**Values of elastic constant C12, elastic constant C13 and mean nearest-neighbour distance in crystals that contain germanium**

For 10 crystals that contain germanium I have put together the elastic constant C12, elastic constant C13 and mean nearest-neighbour distance below. None of these numbers are measured. They come from PET-OMAD-S calculations run in UPET.

| crystal | structure | C12 (GPa) | C13 (GPa) | mean nearest-neighbour distance (Å) |
|---|---|---|---|---|
| GeSe | R3m | 27 | 29.31 | 2.65 |
| Ta3Nb3Ge2 | R32 | 119 | 131.58 | 2.63 |
| ZrTaV2Ge2 | P4mm | 196 | 101.03 | 2.59 |
| PdMoGe | P4/nmm | 200 | 125.62 | 2.54 |
| Ge7Sn3 | R3m | 34 | 29.86 | 2.53 |
| LiBe2GeSn | P4/nmm | 59 | 33.15 | 2.51 |
| GePbP2 | I-42d | 63 | 37.68 | 2.47 |
| Ge2Sn5C3 | R3m | 49 | 31.87 | 2.35 |
| Hf3Ge3N8 | R3 | 105 | 121.65 | 1.89 |
| CaGeBH | P3m1 | 20 | 23.66 | 1.72 |

Ta3Nb3Ge2 has the highest elastic constant C13 in the table, at 131.58 GPa. The lowest elastic constant C13 belongs to CaGeBH, at 23.66 GPa. On the whole, the elastic constant C12 goes up with the elastic constant C13: where the elastic constant C13 is higher, the elastic constant C12 is mostly higher too. Compare Ta3Nb3Ge2 with ZrTaV2Ge2: the elastic constant C13 is 131.58 GPa for Ta3Nb3Ge2 and 101.03 GPa for ZrTaV2Ge2, so Ta3Nb3Ge2 has the higher elastic constant C13. Even so, its elastic constant C12 of 119 GPa is lower than the 196 GPa of ZrTaV2Ge2. Among the 3 crystals that contain tin, the elastic constant C13 averages 31.63 GPa, while the other crystals average 81.50 GPa.